Here we have 9 crystals of space group I-4m2. For each one the table gives the volume per atom and band gap. These are calculated values, from revPBE runs in SIESTA.

```
crystal    volume per atom (Å³)  band gap (eV)
ScGeSbTe4                 32.36            0.0
Al5As2P3                  22.44            1.6
Hf2SiPbO8                 12.90            1.7
Al5As2N3                  15.03            0.0
Al5Sb3As2                 28.15            1.1
LaTaSi2O8                 12.23            3.0
HfTiO4                    13.18            2.2
LaTi2TaO8                 13.59            2.5
Zr2SiPbO8                 13.10            1.7
```

A rough rule holds in this set. A larger band gap tends to come with a smaller volume per atom. Treat it as a tendency only. Here is a case that breaks the rule. LaTi2TaO8 has a band gap of 2.5 eV, Hf2SiPbO8 one of 1.7 eV. So the band gap is larger for LaTi2TaO8. Its volume per atom is 13.59 Å³, though, and that is larger than 12.90 Å³ for Hf2SiPbO8. revPBE usually underestimates band gaps compared with measurement. Calculations of this kind do not tell us whether all of these crystals can be made. Some exist only on paper.